## Calculated minimum direct gap, effective hole mass and effective electron mass of crystals that contain phosphorus

Using PySCF, PBEsol calculations were carried out for 6 crystals that contain phosphorus. The table holds their calculated minimum direct gap, effective hole mass and effective electron mass. The calculations used structures relaxed beforehand with PBE. The mean atomic mass column followed directly from each formula and was not calculated.

| crystal | mean atomic mass (u) | minimum direct gap (eV) | hole mass (mₑ) | electron mass (mₑ) |
|---|---|---|---|---|
| Al4SbAsP2 (Amm2) | 45.82 | 0.51 | 0.249 | 0.28 |
| OsSbP (Pmn2_1) | 114.32 | 0.95 | 0.863 | 0.66 |
| InP2N3 (Cm) | 36.46 | 0.52 | 0.606 | 0.27 |
| BaCd2P2 (P-3m1) | 84.82 | 0.53 | 0.127 | 0.06 |
| AlP (zinc blende) | 28.98 | 3.00 | 0.338 | 0.32 |
| B4PN3 (P-43m) | 14.53 | 1.57 | 0.417 | 0.39 |

A larger effective hole mass tended to go with a larger effective electron mass. An exception appeared between InP2N3 and AlP. The effective hole mass was 0.606 mₑ for InP2N3 and 0.338 mₑ for AlP, but the effective electron mass was 0.27 mₑ and 0.32 mₑ, so the effective electron mass of InP2N3 was smaller. Across the table, the effective hole mass ranged from 0.127 mₑ for BaCd2P2 to 0.863 mₑ for OsSbP.